## Table of substitution energy and change in volume per atom for point defects in crystals that contain hafnium

The table below lists substitution energy and change in volume per atom for 7 point defects in crystals that contain hafnium, calculated with PET-OMat-S in UPET.

```
crystal     crystal structure                      defect  substitution energy (eV)  change in volume (%)
Hf2Ru2AsP                 P-6  Pb-doped, cell of 36 atoms                       3.0                   1.9
ZrHfO4                  P-4m2  Cu-doped, cell of 24 atoms                      11.3                  -0.6
SrLi2HfGe2              P-62m  As-doped, cell of 36 atoms                      -0.9                  -0.2
Hf3TiN2                    Cc  Nb-doped, cell of 36 atoms                       0.4                   0.3
Zr2Hf3N5                 R-3m  Sn-doped, cell of 30 atoms                       6.1                   2.2
Hf3As2S3                P-62m  Ge-doped, cell of 24 atoms                       1.2                   0.1
Hf2TiC3                 P-3m1  Zr-doped, cell of 24 atoms                      -0.1                   2.1
```

The largest change in volume per atom in the table belongs to Sn-doped Zr2Hf3N5 at 2.2 %, the smallest to Cu-doped ZrHfO4 at -0.6 %. The data show no consistent pattern between change in volume per atom and substitution energy. The defects are neutral. Their energies are for atoms exchanged with the pure elements.